**Density and mean nearest-neighbour distance of crystals of space group P6_3/mmc that contain magnesium, calculated values**

The following table gives density and mean nearest-neighbour distance for 7 crystals of space group P6_3/mmc that contain magnesium. The values were obtained from PET-MAD-S 1.6 calculations performed with UPET 0.3.1. The values of mean atomic mass derive from the composition, not from the calculations.

| crystal | mean atomic mass (u) | density (g/cm³) | mean nearest-neighbour distance (Å) |
|---|---|---|---|
| SrMg2 | 45.4 | 2.3 | 3.41 |
| La2Mg17 | 36.4 | 2.5 | 3.04 |
| YMg2 | 45.8 | 2.9 | 3.17 |
| Mg3Ag | 45.2 | 3.8 | 2.99 |
| Mg2In2O5 | 39.8 | 5.1 | 2.02 |
| Mg3Hg | 68.4 | 5.5 | 3.02 |
| Mg3Ir | 66.3 | 6.0 | 2.65 |

Crystals with a higher density tend to have a smaller mean nearest-neighbour distance. The tendency does not hold for YMg2 and La2Mg17. Although YMg2 has a higher density (2.9 g/cm³, against 2.5 g/cm³ for La2Mg17), its mean nearest-neighbour distance of 3.17 Å is larger than the 3.04 Å of La2Mg17. Among the crystals listed, SrMg2 has the largest mean nearest-neighbour distance (3.41 Å) and Mg2In2O5 the smallest (2.02 Å).